None of the values below were measured. The maximum atomic spin moment and gap between filled and empty levels of these 7 point defects in crystals that contain tungsten were calculated with LAK in VASP. The structures themselves come from an earlier relaxation with PBEsol.

| crystal | crystal structure | defect | max. spin moment of an atom (μB) | gap between filled and empty levels (eV) |
|---|---|---|---|---|
| K2WO4 | C2/m | V-doped, cell of 28 atoms | 0.4 | 0.29 |
| W3MoO12 | P4mm | W vacancy (site 2 of 3), cell of 31 atoms | 0.4 | 0.00 |
| WMoO6 | P4mm | 16.7% N | 0.5 | 0.00 |
| ZnCdW2O8 | P2 | H interstitial, cell of 25 atoms | 0.8 | 0.95 |
| WO3 | ReO3 type | O interstitial, cell of 33 atoms | 1.6 | 0.00 |
| WMo2Se6 | – | Mo-on-Se antisite (next to 2 Mo and 1 W), sheet, cell of 27 atoms | 1.9 | 0.63 |
| MnWO4 | P2/c | Nb-doped, cell of 24 atoms | 4.3 | 0.00 |

As for gap between filled and empty levels and maximum atomic spin moment, the table gives no sign that one tracks the other.